Table of substitution energy and change in volume per atom for lithium-doped crystals that contain sulfur

Listed are 10 lithium-doped crystals that contain sulfur with their substitution energy and change in volume per atom, as calculated by PBEsol in VASP 6.6.1.

| crystal | crystal structure | defect | substitution energy (eV) | change in volume (%) |
|---|---|---|---|---|
| Mg2GaAgS4 | Pmn2_1 | Li-doped, cell of 32 atoms | −2.0 | −0.6 |
| HgS | zinc blende | Li-doped, cell of 32 atoms | −1.2 | −1.9 |
| MgS | NiAs type | Li-doped, cell of 36 atoms | 1.7 | −0.5 |
| Cr2CuS4 | spinel | Li-doped, cell of 28 atoms | −1.0 | 1.1 |
| Zn3P2S8 | P-4n2 | Li-doped, cell of 26 atoms | 0.1 | 0.7 |
| Mg3ZnS4 | P-6m2 | Li-doped, cell of 32 atoms | −0.1 | 0.4 |
| Mg2Zn3HgS6 | P3m1 | Li-doped, cell of 36 atoms | 0.2 | −0.1 |
| Zn2CdSeS2 | P3m1 | Li-doped, cell of 24 atoms | −0.7 | −3.1 |
| ZnS | P6_3mc | Li-doped, cell of 36 atoms | 0.5 | −0.1 |
| ZnCo2S4 | spinel | Li-doped, cell of 28 atoms | −0.3 | 0.1 |

For Li-doped Cr2CuS4, a change in volume per atom of 1.1 % is obtained, the largest in the table. The smallest, −3.1 %, is obtained for Li-doped Zn2CdSeS2. No consistent tendency linking the change in volume per atom to the substitution energy is observed in the table. The defects considered are neutral, and the energies refer to atoms exchanged with the pure elements.